Below you'll find 8 crystals of space group Pc with their lattice parameter a, lattice parameter b and band gap. These are calculated values. The method was r2SCAN+rVV10, run in the unnamed plane-wave code.

```json
[
  {"crystal": "NaLiNb2Br12", "a (Å)": 6.56, "b (Å)": 7.1089, "band gap (eV)": 1.70},
  {"crystal": "SnPS3", "a (Å)": 6.54, "b (Å)": 7.4594, "band gap (eV)": 2.14},
  {"crystal": "GePS3", "a (Å)": 6.40, "b (Å)": 7.4421, "band gap (eV)": 2.35},
  {"crystal": "SiPS3", "a (Å)": 6.34, "b (Å)": 7.3109, "band gap (eV)": 1.84},
  {"crystal": "ScTaO4", "a (Å)": 5.00, "b (Å)": 5.0737, "band gap (eV)": 3.55},
  {"crystal": "MgZnSi2N4", "a (Å)": 5.00, "b (Å)": 5.2410, "band gap (eV)": 4.06},
  {"crystal": "ZrVO4", "a (Å)": 4.87, "b (Å)": 4.9307, "band gap (eV)": 0.41},
  {"crystal": "TaAlO4", "a (Å)": 4.75, "b (Å)": 4.7438, "band gap (eV)": 3.79}
]
```

Crystals with a larger lattice parameter b mostly have a larger lattice parameter a as well. It is a tendency, not a strict rule. GePS3 is one case that doesn't fit. Its lattice parameter b of 7.4421 Å is larger than the 7.1089 Å of NaLiNb2Br12. Its lattice parameter a of 6.40 Å is smaller than the 6.56 Å of NaLiNb2Br12. Only one element changes along SiPS3 7.3109 Å, GePS3 7.4421 Å, SnPS3 7.4594 Å, going down a group. The lattice parameter b rises at each step. The lattice parameter b of SnPS3 is the largest here, 7.4594 Å. The lattice parameter b of TaAlO4 is the smallest, 4.7438 Å.